## Computed shear modulus, Poisson's ratio, bulk modulus and formation energy for crystals that contain calcium

This table holds shear modulus, Poisson's ratio, bulk modulus and formation energy for 7 crystals that contain calcium, all calculated in the unnamed plane-wave code at the PBE+D3(BJ) level.

```
crystal   structure  shear modulus (GPa)  Poisson's ratio  bulk modulus (GPa)  formation energy (eV/atom)
CaAsTe3         R-3                 11.2            0.208               15.41                      -0.513
CaPb3I8       P-3m1                  7.1            0.281               13.75                      -1.195
CaCdI4         P2/m                  8.0            0.278               15.34                      -1.404
CaCdBr4        P2/m                  8.4            0.284               16.72                      -1.674
CaCdCl4        P2/m                  9.1            0.285               18.03                      -1.870
CaMg3Cl8       C2/m                 11.4            0.262               20.17                      -2.130
Ca3MgCl8       C2/m                 10.0            0.266               18.00                      -2.403
```

Formation energy and bulk modulus tend to move in opposite directions: where formation energy is higher, bulk modulus is usually lower. CaAsTe3 and CaPb3I8 go against this tendency. CaAsTe3 has the higher formation energy (-0.513 eV/atom against -1.195 eV/atom), yet its bulk modulus is higher: 15.41 GPa against 13.75 GPa. The series CaCdCl4 -1.870 eV/atom, CaCdBr4 -1.674 eV/atom, CaCdI4 -1.404 eV/atom shows formation energy increasing at every step down the group. For the 3 crystals that contain chlorine, the mean formation energy comes to -2.134 eV/atom. The other crystals give -1.196 eV/atom.